**Crystals of three elements: minimum direct gap and formation energy**

For 12 crystals of three elements, the minimum direct gap and formation energy were calculated with PBE using Quantum ESPRESSO 7.5, and the results are collected in the table below. The mean atomic mass requires no calculation. It is obtained from the formula of each crystal.

```
crystal	structure	minimum direct gap (eV)	formation energy (eV/atom)	mean atomic mass (u)
Pb7Se5S2	R-3m	0.45	-0.5646	136.4
InAuO3	C2/c	1.34	-0.7615	72.0
Ga2TeS2	I4_1md	2.04	-0.5729	66.2
GaAuO3	C2/c	1.62	-0.8046	62.9
MgHfN2	I-42d	2.64	-1.2912	57.7
NbInO4	P-4m2	2.28	-2.0825	45.3
AlGa4N5	Cm	1.97	-0.6351	37.6
Al3GaP4	P-43m	1.68	-0.5826	34.3
Sc5AlN6	P31m	0.77	-1.7044	28.0
Al4GaN5	C2/m	3.58	-0.9436	24.8
TiSi3O8	P-4	4.44	-2.8178	21.7
Li3PO4	Pmn2_1	6.05	-2.4150	14.5
```

- Of the crystals in the table, Pb7Se5S2 has the highest formation energy (−0.5646 eV/atom) and TiSi3O8 the lowest (−2.8178 eV/atom).
- As a general tendency, rather than a rule, the crystals with a higher formation energy are also those with a higher mean atomic mass.
- The tendency does not hold for Al3GaP4 and GaAuO3. The formation energy is −0.5826 eV/atom for Al3GaP4 and −0.8046 eV/atom for GaAuO3, but the mean atomic mass of Al3GaP4, 34.3 u, is lower than the 62.9 u of GaAuO3.
- The 5 crystals that contain gallium have a mean formation energy of −0.7078 eV/atom, against −1.6624 eV/atom for the remaining crystals.